### Maximum shift of a host atom, defect formation energy and outward shift of the neighbours of point defects in crystals that contain arsenic

In this example, 9 point defects in crystals that contain arsenic are compared. Their maximum shift of a host atom, defect formation energy and outward shift of the neighbours were calculated with PBEsol, using VASP 6.6.1.

| crystal | crystal structure | defect | max. shift of a host atom (Å) | defect formation energy (eV) | mean outward shift of neighbours (Å) |
|---|---|---|---|---|---|
| Ga2In2AsP3 | Pmm2 | In vacancy (next to 2 As and 2 P), cell of 31 atoms | 0.58 | 3.2 | -0.37 |
| AlInAs2 | P-4m2 | As vacancy, cell of 31 atoms | 0.56 | 3.1 | -0.20 |
| In2AsP | P-4m2 | P vacancy, cell of 31 atoms | 0.28 | 2.5 | -0.26 |
| Ga4Sb2AsP | P3m1 | As-on-Sb antisite (site 2 of 2), cell of 32 atoms | 0.19 | -0.5 | -0.12 |
| Ga4In2As3P3 | Cm | As-on-In antisite (next to 2 As and 2 P), cell of 24 atoms | 0.17 | 1.4 | -0.02 |
| AlGa2As2P | Pm | P-on-Al antisite (next to 1 As and 3 P), cell of 24 atoms | 0.12 | 2.6 | -0.01 |
| Ga2In3Sb2As3 | R3m | As-on-In antisite (next to 1 As and 3 Sb), cell of 30 atoms | 0.08 | 1.1 | -0.03 |
| Al2Ga4As3P3 | P3m1 | P-on-As antisite (site 3 of 3), cell of 36 atoms | 0.07 | -0.2 | -0.07 |
| Ga2AsP | F-43m | P-on-Ga antisite (next to 2 As and 2 P), cell of 32 atoms | 0.07 | 2.4 | 0.00 |

A larger outward shift of the neighbours mostly goes with a smaller maximum shift of a host atom in this table, but not in every case. Not all crystals follow the trend, as the P-on-Al antisite in AlGa2As2P and the P-on-As antisite in Al2Ga4As3P3 show. The outward shift of the neighbours is larger for the P-on-Al antisite in AlGa2As2P (-0.01 Å versus -0.07 Å), but the maximum shift of a host atom of the P-on-Al antisite in AlGa2As2P, 0.12 Å, is larger than that of the P-on-As antisite in Al2Ga4As3P3, 0.07 Å. If only the 5 crystals that contain indium are considered, a mean maximum shift of a host atom of 0.33 Å is obtained, compared with 0.11 Å for the remaining crystals. Only neutral defects are treated, and each energy is given relative to the pure elements with which atoms are exchanged.